I ran PBEsol calculations in VASP for 10 point defects in crystals that contain nitrogen, and the table collects the resulting maximum gap near the Fermi level, distance to the site's neighbours and change in volume per atom.

| crystal | crystal structure | defect | max. gap near the Fermi level (eV) | mean distance to neighbours (Å) | change in volume (%) |
|---|---|---|---|---|---|
| Y3InN4 | R-3m | Sn-doped, cell of 32 atoms | 0.42 | 2.3317 | −0.92 |
| B6P5N | Cm | 20% S | 0.43 | 2.0021 | −0.02 |
| YGaN2 | P-4m2 | Pb-doped, cell of 32 atoms | 0.52 | 2.2376 | 0.40 |
| ZnSiN2 | R3m | Ga-doped, cell of 28 atoms | 0.88 | 1.8413 | 0.89 |
| GaAlN2 | P-4m2 | 25% Ge | 2.39 | 1.9280 | 0.99 |
| Sc4AlN5 | I4/m | Cd-doped, cell of 30 atoms | 0.60 | 2.3346 | 1.07 |
| AlGa2N3 | Cmc2_1 | 5.56% O | 2.33 | 1.9928 | 1.18 |
| Al2GaN3 | P3m1 | Hg-doped, cell of 24 atoms | 1.61 | 2.1893 | 3.36 |
| Mg2SiSnN4 | I-4 | 25% In, +3% biaxial strain in the (001) plane | 1.32 | 2.2574 | 4.18 |
| Sc4In3N7 | C2/m | Se-doped, cell of 28 atoms | 1.26 | 2.5405 | 5.34 |

Looking at the change in volume per atom, the range runs from −0.92 % for Sn-doped Y3InN4 up to 5.34 % for Se-doped Sc4In3N7. Crystals with a larger maximum gap near the Fermi level tend to have a larger change in volume per atom as well, though this is a tendency rather than a strict rule. The trend does not hold everywhere. GaAlN2 with 25% Ge has a larger maximum gap near the Fermi level than Se-doped Sc4In3N7 (2.39 eV vs. 1.26 eV), and still its change in volume per atom (0.99 %) is smaller than that of Se-doped Sc4In3N7 (5.34 %).